Calculated minimum direct gaps of crystals that contain silicon

Calculations with rSCAN, carried out in VASP, give the minimum direct gaps of the 12 crystals that contain silicon listed below. Prior to the calculations reported here, each structure was relaxed with PBE. Derived from the formula alone, the mean atomic mass is not a calculated result.

\begin{tabular}{lrr}
\hline
crystal & mean atomic mass (u) & minimum direct gap (eV) \\
\hline
RuSi (P2\_13) & 64.6 & 0.4 \\
SiGe (R3m) & 50.4 & 0.9 \\
Si5C2 (Imma) & 23.5 & 0.9 \\
SiGe (Cm) & 50.4 & 1.1 \\
HfSi2PbO8 (I-4m2) & 47.5 & 1.4 \\
Si7Ge (R3m) & 33.7 & 1.5 \\
SiGe (zinc blende) & 50.4 & 1.7 \\
LaTaSi2O8 (I-4m2) & 42.0 & 3.5 \\
Li2MgSi2O6 (R-3) & 17.3 & 4.5 \\
HfSiO4 (F-43m) & 45.1 & 5.3 \\
SiO2 (I-4) & 20.0 & 6.3 \\
SiO2 (P3\_121) & 20.0 & 6.6 \\
\hline
\end{tabular}

The minimum direct gap spans from 0.4 eV for RuSi up to 6.6 eV for SiO2 (P3_121). A tendency can be seen for the mean atomic mass to be lower in crystals whose minimum direct gap is larger. For SiGe (zinc blende) and Si5C2 the tendency does not hold. With 1.7 eV, the minimum direct gap of SiGe (zinc blende) is larger than the 0.9 eV of Si5C2, yet its mean atomic mass, 50.4 u, is higher than 23.5 u. Averaged over the 6 crystals that contain oxygen, the minimum direct gap is 4.6 eV. For the remaining crystals the mean is 1.1 eV.